Defect formation energy, outward shift of the neighbours and maximum shift of a host atom for a set of point defects in crystals that contain gold

Table entries give the defect formation energy, outward shift of the neighbours and maximum shift of a host atom for 9 point defects in crystals that contain gold. These values come from PET-OMAD-S calculations carried out in UPET 0.3.1.

| crystal | crystal structure | defect | defect formation energy (eV) | mean outward shift of neighbours (Å) | max. shift of a host atom (Å) |
|---|---|---|---|---|---|
| AgAu7 | Fm-3m | Ag vacancy, cell of 31 atoms | 0.652 | -0.04 | 0.042 |
| MgAlAu2 | P6_3/mmc | Al vacancy, cell of 31 atoms | 1.488 | 0.01 | 0.070 |
| RbIn2Au4 | I4/mcm | In vacancy, cell of 27 atoms | 1.626 | -0.02 | 0.087 |
| Hf2Al3Au | R-3m | Hf-on-Al antisite, cell of 24 atoms | 1.283 | 0.06 | 0.107 |
| AlGaAu | I-4m2 | Au-on-Ga antisite, +4.5% biaxial strain in the (001) plane, cell of 24 atoms | 0.225 | 0.00 | 0.113 |
| MgAu | CsCl type | Mg-on-Au antisite, cell of 32 atoms | 2.082 | 0.11 | 0.133 |
| Hf2Au | I4/mmm | Hf vacancy, −0.75% biaxial strain in the (001) plane, cell of 26 atoms | 2.861 | -0.01 | 0.154 |
| In3Au2Sn | R3m | Au-on-Sn antisite, cell of 24 atoms | 0.294 | 0.06 | 0.161 |
| CaAu2Ge2 | I4/mmm | Ca-on-Au antisite, cell of 25 atoms | -0.280 | 0.23 | 0.246 |

The maximum shift of a host atom ranges from 0.042 Å for the Ag vacancy in AgAu7 to 0.246 Å for the Ca-on-Au antisite in CaAu2Ge2. A larger maximum shift of a host atom usually goes together with a larger outward shift of the neighbours in this table. The tendency does not hold for the Hf vacancy in Hf2Au and the Hf-on-Al antisite in Hf2Al3Au: the Hf vacancy in Hf2Au has the larger maximum shift of a host atom, 0.154 Å against 0.107 Å, but a smaller outward shift of the neighbours, -0.01 Å against 0.06 Å.

The defects are neutral. Their energies refer to atoms exchanged with the pure elements.